# Transverse speed of sound, elastic constant C11 and Young's modulus for crystals that contain hafnium: calculated values

For 15 crystals that contain hafnium, the transverse speed of sound, elastic constant C11 and Young's modulus were calculated with MACE-MPA-0, using MACE 0.3.16, and are collected in the following table.

```
crystal      structure  transverse speed of sound (km/s)  C11 (GPa)  Young's modulus (GPa)
HfTa2SiC2        P-3m1                              2.47     353.86                  196.2
ZrHfTiN3          P3m1                              3.91     438.19                  347.2
Hf2VRh          P4/mmm                              2.29     240.56                  164.9
Sr2HfNbO6         P4/m                              3.51     226.94                  204.9
Hf2SiN4         spinel                              4.06     439.92                  375.5
Hf2Nb2MoC5        R-3m                              4.20     510.07                  440.9
HfTaVC2            R3m                              2.88     400.87                  250.3
HfO2          P4_2/mnm                              3.36     265.29                  266.6
HfIr3       Cu3Au type                              2.76     410.09                  385.2
ZrHfC2          P4/mmm                              4.55     536.59                  476.5
Hf5As4C           R-3m                              2.58     248.82                  188.9
Hf3TiC4          Pm-3m                              4.28     553.48                  475.5
ZrHf3C4          Pm-3m                              4.26     555.69                  485.6
HfWS4              I-4                              1.22      32.57                   20.7
KLaHf2Se6       P4/mmm                              1.99     103.52                   62.6
```

A tendency can be seen for the Young's modulus to be higher where the elastic constant C11 is higher. An exception is seen with Hf5As4C and Sr2HfNbO6: Hf5As4C has the higher elastic constant C11 (248.82 GPa against 226.94 GPa), yet its Young's modulus (188.9 GPa) is lower than that of Sr2HfNbO6 (204.9 GPa). The highest Young's modulus in the table is found for ZrHf3C4 (485.6 GPa), and the lowest for HfWS4 (20.7 GPa).